The table lists the density and formation energy of 10 crystals that contain silver, calculated with HSE06 in the unnamed code. Calculations of this kind do not show whether all of these crystals can be made, and some of them exist only on paper.

```
crystal             density (g/cm³)  formation energy (eV/atom)
NiAgPd4Sn2 (Pmmm)              10.9                     −0.4434
CuAg2 (I4/mcm)                  9.5                      0.0939
AgPN2 (I-42d)                   6.3                     −0.1011
Ag2HgSnSe4 (I-42m)              6.2                     −0.3370
Ti3Ag (P6_3/mmc)                6.1                      0.2000
LiAgB2Te4 (I-4)                 5.7                     −0.0936
Ga2CuAgTe2S2 (C2)               5.3                     −0.4943
AlAgTe2 (I-42d)                 5.3                     −0.4990
AlAgSe2 (I-42d)                 4.9                     −0.7688
AlAgS2 (I-42d)                  3.9                     −0.9093
```

On the whole, the formation energy and the density rise together: where the formation energy is higher, the density is mostly higher too. Ti3Ag and NiAgPd4Sn2 go against this tendency. The formation energy of Ti3Ag is higher (0.2000 eV/atom against −0.4434 eV/atom), while its density is lower: 6.1 g/cm³ against 10.9 g/cm³.